# Films with (10-10) faces compared by density of states near the Fermi level and net spin moment per atom

Using VASP at the PBE level, we computed the density of states near the Fermi level and net spin moment per atom of 9 films with (10-10) faces. The table collects these results.

| crystal | crystal structure | film | DOS within 0.2 eV of the Fermi level (states/eV per atom) | net moment per atom (μB) |
|---|---|---|---|---|
| Ti3TeS2(10-10) | – | 8 Å, Te at the surface | 0.992 | 0.28 |
| NiAu(10-10) | R-3m | 5.7 Å | 1.274 | 0.30 |
| Ni(10-10) | hcp | 12.9 Å | 2.015 | 0.65 |
| NiPd(10-10) | P-3m1 | 4.7 Å | 1.868 | 0.54 |
| Co(10-10) | P6_3/mmc | 6.5 Å | 1.123 | 1.71 |
| Lu2Sc4V3N9(10-10) | – | 8 Å, Lu at the surface | 0.362 | 0.06 |
| CoPd(10-10) | R-3m | 3.9 Å | 1.314 | 1.15 |
| FeTe(10-10) | NiAs type | 3.6 Å | 0.976 | 1.21 |
| NiPd5(10-10) | P-3m1 | 7.2 Å | 1.857 | 0.40 |

The net spin moment per atom is largest for Co(10-10), at 1.71 μB, and smallest for Lu2Sc4V3N9(10-10), at 0.06 μB. In this table the density of states near the Fermi level and the net spin moment per atom show no clear relation to each other. Although Ti3TeS2(10-10) and FeTe(10-10) agree closely in density of states near the Fermi level (0.992 states/eV per atom and 0.976 states/eV per atom), the net spin moment per atom of Ti3TeS2(10-10) is 0.28 μB and that of FeTe(10-10) is 1.21 μB.